Let us work through a set of 10 crystals that contain tin. Their density and formation energy were calculated with VASP at the SOGGA level and are listed below.

| crystal | density (g/cm³) | formation energy (eV/atom) |
|---|---|---|
| NiCu2Sn (Amm2) | 9.621 | -0.1336 |
| Ti6AlSnC2 (Fm-3m) | 5.266 | -0.6697 |
| CdCu2SnTe4 (I-42m) | 6.196 | -0.1346 |
| ScHfSn (P4/nmm) | 8.427 | -0.5718 |
| ZrSn2 (Cmcm) | 8.227 | -0.5740 |
| TiMnCo4Sn2 (P4/nmm) | 9.119 | -0.3093 |
| Cu2AgSn (Amm2) | 9.669 | -0.0062 |
| CdCu4HgSn2Te8 (Amm2) | 6.506 | -0.1116 |
| Cu2AuSn (Amm2) | 11.948 | -0.0538 |
| Cu2ZnSnSe4 (I-4) | 5.805 | -0.3381 |

Reading down the density column, Cu2AuSn has the highest value at 11.948 g/cm³, and Ti6AlSnC2 has the lowest at 5.266 g/cm³. Now compare formation energy with density. On the whole, the crystals with a higher formation energy are also the ones whose density is higher. An exception appears with CdCu2SnTe4 and ScHfSn. Although CdCu2SnTe4 has the higher formation energy (-0.1346 eV/atom against -0.5718 eV/atom), its density of 6.196 g/cm³ is lower than the 8.427 g/cm³ of ScHfSn. The formation energy alone does not settle the density. For NiCu2Sn and CdCu2SnTe4, the formation energy is -0.1336 eV/atom and -0.1346 eV/atom, nearly equal, but the density is 9.621 g/cm³ and 6.196 g/cm³.